## Crystals with the rock-salt structure: computed lattice parameter a and density

Using VASP at the TPSS level, we obtain the lattice parameter a and density of 13 crystals with the rock-salt structure, listed in the table. The column for the mean atomic mass follows from each formula and needs no calculation.

| crystal | mean atomic mass (u) | a (Å) | density (g/cm³) |
|---|---|---|---|
| KI | 83 | 7.235 | 2.912 |
| YAs | 82 | 5.819 | 5.523 |
| ZrC | 52 | 4.709 | 6.566 |
| SnS | 75 | 5.817 | 5.098 |
| InAs | 95 | 5.713 | 6.758 |
| CeN | 77 | 5.034 | 8.025 |
| GeSe | 76 | 5.588 | 5.772 |
| InN | 64 | 4.687 | 8.313 |
| MgO | 20 | 4.230 | 3.538 |
| InSb | 118 | 6.101 | 6.920 |
| SnTe | 123 | 6.389 | 6.274 |
| SrO | 52 | 5.182 | 4.947 |
| GeS | 52 | 5.425 | 4.341 |

Among the crystals, KI reaches the largest lattice parameter a with 7.235 Å, while MgO shows the smallest lattice parameter a with 4.230 Å. The lattice parameter a and the mean atomic mass tend to move together: where the lattice parameter a is larger, the mean atomic mass is usually higher too. A case that does not fit is the comparison of KI (lattice parameter a 7.235 Å, mean atomic mass 83 u) with InSb (lattice parameter a 6.101 Å, mean atomic mass 118 u), where the larger lattice parameter a is accompanied by a lower mean atomic mass. YAs and InAs contradict the tendency too. The lattice parameter a is 5.819 Å for YAs and 5.713 Å for InAs, so YAs has the larger lattice parameter a, yet the mean atomic mass of YAs, at 82 u, is lower than the value of 95 u for InAs.